# Results for crystals of space group Pmm2: Debye temperature, minimum optical phonon frequency and shear modulus

Below are Debye temperature, minimum optical phonon frequency and shear modulus for 8 crystals of space group Pmm2. All numbers come from our own PET-OMat-S calculations in UPET 0.3.1.

| crystal | elastic Debye temperature (K) | min. optical phonon at Γ (cm⁻¹) | shear modulus (GPa) |
|---|---|---|---|
| CrRu6Mo | 481.78 | 111.6 | 137.6 |
| NiCuIrRu | 406.84 | 116.2 | 110.2 |
| MnCo2Ni4Pd | 432.87 | 128.7 | 80.0 |
| HfVW2Si4 | 346.47 | 63.3 | 63.7 |
| Ga3InSbN3 | 380.77 | 59.0 | 53.0 |
| Cu12Sn3Sb | 268.50 | 69.4 | 33.9 |
| In3Cu4Sn | 230.60 | 46.5 | 27.0 |
| MgMnTeSe | 190.66 | 56.8 | 12.4 |

We see a general tendency for a higher minimum optical phonon frequency to go with a higher shear modulus. MnCo2Ni4Pd and CrRu6Mo do not fit the tendency. With the higher minimum optical phonon frequency (128.7 cm⁻¹ against 111.6 cm⁻¹), MnCo2Ni4Pd still has the lower shear modulus (80.0 GPa against 137.6 GPa). The minimum optical phonon frequency spans from 46.5 cm⁻¹ for In3Cu4Sn to 128.7 cm⁻¹ for MnCo2Ni4Pd.